Calculated densities of states near the Fermi level of crystals of space group P3m1 that contain sulfur

The table lists the densities of states near the Fermi level of 12 crystals of space group P3m1 that contain sulfur, as calculated with r2SCAN+rVV10 in VASP. The geometries used here had been relaxed with PBE+D3(BJ). The mean atomic mass is not a result of the calculations but follows directly from the formula.

| crystal | mean atomic mass (u) | DOS within 0.2 eV of the Fermi level (states/eV per atom) |
|---|---|---|
| Ge2SeS3 | 53.4 | 0.10 |
| GeSeS | 61.2 | 0.16 |
| MoSnSeS3 | 65.0 | 0.26 |
| TaSn2Se2S4 | 78.3 | 0.25 |
| NbReTeS3 | 83.8 | 0.58 |
| TiPtSe3S | 85.3 | 0.26 |
| HfWSe2S2 | 97.4 | 0.14 |
| HfReSe2S2 | 97.8 | 0.50 |
| ReWSe2S2 | 98.7 | 0.49 |
| TaBiSe2S2 | 102.0 | 0.68 |
| TaWSe3S | 105.6 | 0.42 |
| TaMoTe3S | 115.3 | 0.57 |

The highest density of states near the Fermi level in the table is found for TaBiSe2S2 (0.68 states/eV per atom), the lowest for Ge2SeS3 (0.10 states/eV per atom). Crystals with a higher mean atomic mass tend to have a higher density of states near the Fermi level as well. This tendency is not followed by TaWSe3S and NbReTeS3. Although TaWSe3S has the higher mean atomic mass (105.6 u against 83.8 u), its density of states near the Fermi level is lower (0.42 states/eV per atom against 0.58 states/eV per atom). When the 3 crystals that contain rhenium are taken separately, their mean density of states near the Fermi level is 0.52 states/eV per atom, against 0.32 states/eV per atom for all others.